### Crystals with the antifluorite structure: density and lattice parameter a

This page collects calculated density and lattice parameter a for 15 crystals with the antifluorite structure. The calculations were carried out in the chgnet package at the CHGNet 0.3.0 level. No calculation is needed for the mean atomic mass, which is given by the formula.

| crystal | mean atomic mass (u) | density (g/cm³) | a (Å) |
|---|---|---|---|
| Li2Te | 47.2 | 3.416 | 6.504 |
| Li2S | 15.3 | 1.647 | 5.701 |
| Rb2Te | 99.5 | 3.113 | 8.604 |
| Mg2Ni | 35.8 | 3.095 | 6.130 |
| K2Te | 68.6 | 2.423 | 8.263 |
| Li2O | 10.0 | 1.975 | 4.649 |
| Li2Se | 31.0 | 2.858 | 5.998 |
| Be2C | 10.0 | 2.455 | 4.331 |
| Rb2Se | 83.3 | 3.118 | 8.104 |
| Mg2Pd | 51.7 | 4.027 | 6.347 |
| Rb2S | 67.7 | 2.822 | 7.818 |
| Al2Au | 83.6 | 7.506 | 6.056 |
| Al2Ir | 82.1 | 7.899 | 5.916 |
| K2S | 36.8 | 1.758 | 7.468 |
| Na2Se | 41.7 | 2.573 | 6.858 |

In general, the mean atomic mass is higher where the lattice parameter a is larger. K2S and Al2Ir go against this. Although the lattice parameter a of K2S (7.468 Å) is larger than that of Al2Ir (5.916 Å), a lower mean atomic mass is obtained for K2S: 36.8 u against 82.1 u.